Listed are 9 point defects in crystals that contain gallium with their defect formation energy, gap between filled and empty levels, maximum shift of a host atom and outward shift of the neighbours, all calculated with PBE+D3(BJ) as implemented in GPAW 26.7.0.

```
crystal     crystal structure                                                defect  defect formation energy (eV)  gap between filled and empty levels (eV)  max. shift of a host atom (Å)  mean outward shift of neighbours (Å)
Ga2TeSe                   R3m  Ga vacancy (next to 1 Ga and 3 Te), cell of 27 atoms                           2.2                                       0.0                          1.460                                −0.670
Ga4Te2SeS                P3m1            Ga vacancy (site 4 of 4), cell of 31 atoms                           1.8                                       0.0                          1.213                                −0.575
GaIn3Se4                 P3m1                          Ga vacancy, cell of 31 atoms                           2.3                                       0.0                          1.181                                −0.537
Ga2InSe3                 P3m1            Ga vacancy (site 1 of 4), cell of 35 atoms                           2.7                                       0.0                          1.198                                −0.593
GaInTeSe                 P3m1           Te vacancy (next to 3 Ga), cell of 31 atoms                           2.6                                       0.1                          0.250                                −0.243
Ga3InTe4                 P3m1     In-on-Ga antisite (site 2 of 3), cell of 32 atoms                           0.1                                       0.2                          0.166                                 0.123
GaSe                 P6_3/mmc                          Se vacancy, cell of 31 atoms                           2.9                                       0.3                          0.211                                −0.206
Ga3InSe2S2               P3m1                    S-on-In antisite, cell of 32 atoms                           2.3                                       0.3                          0.986                                 0.145
Ga4TeSe3                 P3m1     Te-on-Se antisite (site 3 of 3), cell of 32 atoms                           0.5                                       0.5                          0.061                                 0.060
```

Knowing the outward shift of the neighbours of a crystal here says little about its defect formation energy. The defect formation energies span 0.1 eV (the In-on-Ga antisite in Ga3InTe4) to 2.9 eV (the Se vacancy in GaSe). The mean defect formation energy is 1.4 eV for the 5 crystals that contain tellurium and 2.5 eV for all others.